For 12 point defects in crystals that contain copper, the table gives the maximum shift of a host atom, outward shift of the neighbours and maximum gap near the Fermi level as calculated with PBEsol in the unnamed code.

```
crystal       crystal structure                                             defect  max. shift of a host atom (Å)  mean outward shift of neighbours (Å)  max. gap near the Fermi level (eV)
CuAgBr2                   P-4m2                       Br vacancy, cell of 31 atoms                          1.262                                  -1.0                                1.39
InCuSiSe4                   I-4                In-on-Cu antisite, cell of 35 atoms                          0.514                                   0.5                                0.63
Cd3Cu2Sn3O8                  C2  Cd-on-Sn antisite (site 1 of 2), cell of 32 atoms                          0.461                                   0.1                                0.47
NaCu7O4                    C2/m          O vacancy (4-fold site), cell of 23 atoms                          0.415                                  -0.3                                0.94
Cu6Hg3As4S12                 R3  Hg-on-As antisite (site 2 of 2), cell of 25 atoms                          0.352                                   0.3                                0.28
GaCuW2O8                     P2          W vacancy (4-fold site), cell of 23 atoms                          0.349                                   0.2                                1.71
Cu2O                      Pn-3m                       Cu vacancy, cell of 23 atoms                          0.157                                  -0.2                                0.62
AlGaCu2Se4                  I-4         Cu vacancy (site 2 of 2), cell of 39 atoms                          0.127                                  -0.1                                0.72
ZnCu2GeS4                 I-42m                       Cu vacancy, cell of 31 atoms                          0.095                                  -0.1                                0.64
CdCu2SnSe4                I-42m                Cd-on-Sn antisite, cell of 32 atoms                          0.091                                   0.0                                0.31
CuIrGeS4                   Imma                       Cu vacancy, cell of 27 atoms                          0.071                                   0.0                                0.72
TaCu3Se4                  P-43m                       Cu vacancy, cell of 31 atoms                          0.043                                   0.0                                1.52
```

The maximum shift of a host atom says little about the maximum gap near the Fermi level in this set of crystals. The Br vacancy in CuAgBr2 tops the table in maximum shift of a host atom with 1.262 Å, while the Cu vacancy in TaCu3Se4 is at the bottom with 0.043 Å. Similar maximum shift of a host atom does not mean similar maximum gap near the Fermi level: the Hg-on-As antisite in Cu6Hg3As4S12 and the W vacancy in GaCuW2O8 have 0.352 Å and 0.349 Å, but 0.28 eV and 1.71 eV.